Listed below are the calculated mean nearest-neighbour distance and surface energy of 11 films that contain arsenic. All values come from PET-MAD-S 1.6 calculations carried out in UPET 0.3.1.

\begin{tabular}{lrrrr}
\hline
crystal & crystal structure & film & mean nearest-neighbour distance (Å) & surface energy (J/m²) \\
\hline
Ga3As2N(11-20) & P3m1 & 5.6 Å & 2.1663 & 0.470 \\
Ga3InAs4(010) & Cm & 8.3 Å & 2.4559 & 0.540 \\
InAs(110) & zinc blende & 8.8 Å & 2.6205 & 0.563 \\
Ga2SbAs(11-20) & R3m & 6.4 Å & 2.4923 & 0.604 \\
Ga2AsP(11-20) & R3m & 3.9 Å & 2.3296 & 0.614 \\
AlGa2SbAs2(11-20) & P3m1 & 10.4 Å & 2.4749 & 0.645 \\
In5As2P3(010) & Cm & 6.4 Å & 2.5561 & 0.714 \\
AlAs(11-20) & wurtzite & 8.1 Å & 2.4189 & 0.760 \\
Al4AsP3(11-20) & R3m & 9.8 Å & 2.3525 & 0.945 \\
FeAsS(001) & P2\_1/c & 5.2 Å & 2.2022 & 1.071 \\
NaFeAs(100) & P4/nmm & 3.9 Å & 2.4203 & 1.082 \\
\hline
\end{tabular}

There is no clear tendency linking the mean nearest-neighbour distance to the surface energy here. The mean nearest-neighbour distance ranges from 2.1663 Å for Ga3As2N(11-20) to 2.6205 Å for InAs(110).